Crystals that contain arsenic: calculated density of states near the Fermi level and mean nearest-neighbour distance

The table below lists the density of states near the Fermi level and mean nearest-neighbour distance of 8 crystals that contain arsenic. All values were calculated with rev-vdW-DF2 in VASP.

```
crystal     structure  DOS within 0.2 eV of the Fermi level (states/eV per atom)  mean nearest-neighbour distance (Å)
Mn2AsP2      P6_3/mmc                                                      0.732                                2.299
Fe2AsPSe6          Cm                                                      0.724                                2.325
AsS         rock salt                                                      0.669                                2.675
NiAsSe3          C2/m                                                      0.597                                2.441
MnFeAsCl         Pmm2                                                      0.585                                2.376
TlAuAsCl         P3m1                                                      0.559                                2.680
Nb2Mo2As3C       P3m1                                                      0.435                                2.458
HgSbAs           P3m1                                                      0.294                                2.865
```

When we compare density of states near the Fermi level and mean nearest-neighbour distance, we find that they tend to move in opposite directions: a higher density of states near the Fermi level mostly goes with a smaller mean nearest-neighbour distance. The tendency does not hold for every pair. Compare AsS and MnFeAsCl: AsS has the higher density of states near the Fermi level (0.669 states/eV per atom against 0.585 states/eV per atom), while its mean nearest-neighbour distance is larger (2.675 Å against 2.376 Å). Of the crystals in the table, HgSbAs has the largest mean nearest-neighbour distance, 2.865 Å, and Mn2AsP2 has the smallest, 2.299 Å.